Crystals that contain strontium: transverse speed of sound and Young's modulus

The following 14 crystals that contain strontium are listed with their transverse speed of sound and Young's modulus, as calculated in SevenNet 0.13.0 with SevenNet-l3i5.

```
crystal	transverse speed of sound (km/s)	Young's modulus (GPa)
Ba2SrZr3O9 (P-3m1)	3.877	215.37
SrTi2PbO6 (Fm-3m)	3.776	235.44
Ba3SrZr4O12 (Pm)	3.663	197.18
SrHf2CdO6 (Fm-3m)	3.257	211.56
SrHf2PbO6 (P4/mmm)	3.173	223.09
SrSb2O6 (P-31m)	2.911	114.21
SrTiO3 (R3m)	2.900	111.51
Sr2CaTa3O9 (P4/mmm)	2.752	155.14
SrS (rock salt)	2.716	66.70
SrHfO2F2 (R3m)	2.667	128.91
SrSnF4 (R-3m)	2.391	70.50
Sr2Sc2As2C (P-6m2)	2.263	56.07
SrZnTeO (Cmcm)	2.021	57.88
Na2SrCdSb2 (Pmc2_1)	1.397	23.77
```

Transverse speed of sound and Young's modulus tend to rise together: where transverse speed of sound is higher, Young's modulus is mostly higher. One exception: Ba3SrZr4O12, with transverse speed of sound 3.663 km/s, has a Young's modulus of 197.18 GPa, while SrHf2PbO6, with transverse speed of sound 3.173 km/s, has 223.09 GPa. So Ba3SrZr4O12 has the higher transverse speed of sound but its Young's modulus is lower. Young's modulus: maximum 235.44 GPa (SrTi2PbO6), minimum 23.77 GPa (Na2SrCdSb2).